What follows is a table of 14 films that contain aluminium. For each, the ionisation energy, mean nearest-neighbour distance and surface energy come from calculations with PBE, carried out in GPAW 26.7.0.

```
crystal,crystal structure,film,ionisation energy (eV),mean nearest-neighbour distance (Å),surface energy (J/m²)
LiAlS2(11-20),R3m,9.5 Å,5.94,2.235,0.311
AlIn2Sb3(100),I-4m2,9.2 Å,4.64,2.772,0.400
Al2BiAs(11-20),R3m,8.6 Å,4.69,2.550,0.407
AlGa3Bi2As2(010),Cm,6.5 Å,4.64,2.564,0.416
AlIn2As2P(11-20),P3m1,4.2 Å,5.39,2.479,0.446
Al3Ga2SbAs4(11-20),R3m,4.1 Å,5.38,2.453,0.463
AlInP2(11-20),R3m,4.1 Å,5.75,2.367,0.554
Al4InAs2P3(010),Cm,6.0 Å,5.43,2.401,0.779
AlP(10-10),wurtzite,10.0 Å,5.70,2.337,0.787
Al2CuAgO4(11-20),P-6m2,5.8 Å,4.77,1.856,1.086
AlCuO2(11-20),P6_3/mmc,5.8 Å,4.84,1.828,1.162
Al3PN2(110),Cmc2_1,5.0 Å,5.86,1.938,1.163
InAlN2(11-20),P3m1,8.3 Å,5.26,1.933,1.321
Sc2AlN3(10-10),P-3m1,8.1 Å,3.91,2.010,2.935
```

The mean nearest-neighbour distance ranges from 1.828 Å for AlCuO2(11-20) up to 2.772 Å for AlIn2Sb3(100). Crystals with a higher surface energy tend to have a smaller mean nearest-neighbour distance. One exception is AlIn2As2P(11-20). Its surface energy of 0.446 J/m² is higher than the 0.311 J/m² of LiAlS2(11-20), but its mean nearest-neighbour distance, at 2.479 Å, is larger than that of LiAlS2(11-20), at 2.235 Å. The tendency does not hold for Sc2AlN3(10-10) and Al2CuAgO4(11-20) either. Here Sc2AlN3(10-10) is the crystal with the higher surface energy, 2.935 J/m² as opposed to 1.086 J/m², while its mean nearest-neighbour distance (2.010 Å) is larger than that of Al2CuAgO4(11-20) (1.856 Å).